For 9 crystals of four elements, the density, longitudinal speed of sound and transverse speed of sound were calculated with PET-OMat-S in UPET, and the table gathers the results.

\begin{tabular}{lrrr}
\hline
crystal & density (g/cm³) & longitudinal speed of sound (km/s) & transverse speed of sound (km/s) \\
\hline
Zn3Ge3B2C2 (P-6m2) & 5.752 & 5.19 & 2.6 \\
V4WCN4 (P3m1) & 8.297 & 8.70 & 5.1 \\
Al3BAs2P2 (Fmm2) & 3.231 & 7.06 & 4.1 \\
TiAlIrRu (P4mm) & 10.747 & 5.77 & 3.2 \\
MnAl4HgSe8 (F-43m) & 5.117 & 4.40 & 2.3 \\
Ge2Sn2TeSe3 (Cm) & 5.544 & 2.97 & 1.6 \\
Al3GaSbAs3 (Imm2) & 4.095 & 5.10 & 3.0 \\
Cu2Au2SnSb (I4mm) & 11.149 & 3.32 & 1.5 \\
Sc3AlIn2N6 (C2/m) & 5.691 & 7.73 & 4.6 \\
\hline
\end{tabular}

Of all the crystals listed, V4WCN4 has the highest transverse speed of sound (5.1 km/s) and Cu2Au2SnSb the lowest transverse speed of sound (1.5 km/s). In most rows, transverse speed of sound and longitudinal speed of sound move together: a higher transverse speed of sound usually comes with a higher longitudinal speed of sound. One pair that goes against it is Ge2Sn2TeSe3 and Cu2Au2SnSb. Although Ge2Sn2TeSe3 has the higher transverse speed of sound, 1.6 km/s compared with 1.5 km/s, its longitudinal speed of sound of 2.97 km/s is lower than the 3.32 km/s of Cu2Au2SnSb.